The following table collects the electron affinity and band gap for 8 films with (11-20) faces. Every entry comes from a calculation with AM05 in SIESTA.

```
crystal          crystal structure                   film  electron affinity (eV)  band gap (eV)
MgZnSe2(11-20)                P3m1                  4.1 Å                    3.11          3.169
Cd2SeS(11-20)                 P3m1                  8.4 Å                    4.11          1.907
ZnTe(11-20)               wurtzite                  8.6 Å                    2.94          2.344
CdSiP2(11-20)                    –  8 Å, P at the surface                    4.54          0.494
AlP(11-20)                wurtzite                  9.6 Å                    3.84          1.785
LiTaO3(11-20)                  R-3                  7.9 Å                    2.76          4.113
SrMgTeSe(11-20)                R3m                  8.7 Å                    2.42          1.934
ZnHgS2(11-20)                  R3m                  5.9 Å                    3.72          1.885
```

If we sort by band gap, LiTaO3(11-20) comes out on top with 4.113 eV and CdSiP2(11-20) ends up last with 0.494 eV. Here the two properties run against each other: where the electron affinity is larger, the band gap is usually smaller. Compare MgZnSe2(11-20) and SrMgTeSe(11-20). MgZnSe2(11-20) has the larger electron affinity, 3.11 eV against 2.42 eV. But its band gap, 3.169 eV, is larger than the 1.934 eV of SrMgTeSe(11-20).